Calculated mean nearest-neighbour distances for crystals of space group P4/nmm that contain nitrogen

Using UPET 0.3.1 and PET-OMat-S, the mean nearest-neighbour distances were calculated for 9 crystals of space group P4/nmm that contain nitrogen. The results are tabulated below. The mean atomic mass given in the table is derived from the composition alone.

```
crystal,mean nearest-neighbour distance (Å),mean atomic mass (u)
La2BiN,2.63,125
BaHfN2,2.25,86
ScHfN2,2.22,63
NbRuN,2.11,69
Hf2CN,2.26,96
RuMoN,2.28,70
ScGaN2,2.08,36
TaCrN,2.10,82
NbCr2WN2,2.07,68
```

The largest mean nearest-neighbour distance in the table belongs to La2BiN (2.63 Å), and the smallest to NbCr2WN2 (2.07 Å). The mean nearest-neighbour distances and mean atomic masses broadly follow each other: where the mean nearest-neighbour distance is larger, the mean atomic mass is mostly higher too. ScHfN2 and TaCrN run counter to this tendency. ScHfN2 has the larger mean nearest-neighbour distance of the two, 2.22 Å against 2.10 Å, but a lower mean atomic mass, 63 u against 82 u. With mean nearest-neighbour distances of 2.08 Å and 2.10 Å, ScGaN2 and TaCrN are nearly alike in this respect, but their mean atomic masses, 36 u and 82 u, are clearly apart.